Listed below are 17 point defects in crystals that contain molybdenum with their outward shift of the neighbours and maximum shift of a host atom, all calculated with PBE using VASP 6.6.1.

| crystal | crystal structure | defect | mean outward shift of neighbours (Å) | max. shift of a host atom (Å) |
|---|---|---|---|---|
| TaAl6Cu2Mo2 | Cm | Cu-on-Al antisite (next to 5 Al, 3 Cu, 2 Mo and 2 Ta), cell of 33 atoms | −0.020 | 0.201 |
| NbMoN2 | P-6m2 | Nb vacancy, cell of 35 atoms | 0.101 | 0.108 |
| TiMoBi2O8 | C2 | O vacancy (site 2 of 4), cell of 23 atoms | 0.688 | 0.699 |
| RuMo | WC type | Ru vacancy, cell of 35 atoms | −0.006 | 0.052 |
| TiMoC | P3m1 | Ti-on-Mo antisite, cell of 27 atoms | 0.008 | 0.019 |
| TaMoCN | P3m1 | N vacancy, cell of 35 atoms | 0.061 | 0.089 |
| ZrMoN2 | P-6m2 | Zr vacancy, cell of 31 atoms | −0.041 | 0.163 |
| W2Mo | P-3m1 | Mo-on-W antisite, cell of 27 atoms | −0.002 | 0.003 |
| RuMoP | P-62m | P vacancy (9-fold site), cell of 26 atoms | −0.123 | 0.381 |
| MoSi2C3 | P3m1 | Si-on-C antisite (next to 3 Mo and 1 Si), cell of 24 atoms | 0.336 | 0.360 |
| MoSiN2 | P3m1 | Mo vacancy, cell of 35 atoms | 0.086 | 0.133 |
| Al10WMo | P312 | Al vacancy (site 4 of 5), cell of 35 atoms | −0.036 | 0.130 |
| MoB2 | P6_3/mmc | B vacancy (site 1 of 3), cell of 47 atoms | 0.062 | 0.073 |
| ZrHf2MoO8 | Amm2 | O vacancy (site 2 of 6), cell of 23 atoms | −0.106 | 0.533 |
| TiNb2MoN4 | P-6m2 | Nb vacancy, cell of 31 atoms | 0.036 | 0.175 |
| LiInMo3O8 | P3m1 | O vacancy (next to 1 Li), cell of 25 atoms | −0.026 | 0.449 |
| AlMo4P2C | P-3m1 | Mo vacancy (next to 3 P), cell of 31 atoms | −0.154 | 0.188 |

No clear trend links the outward shift of the neighbours to the maximum shift of a host atom here.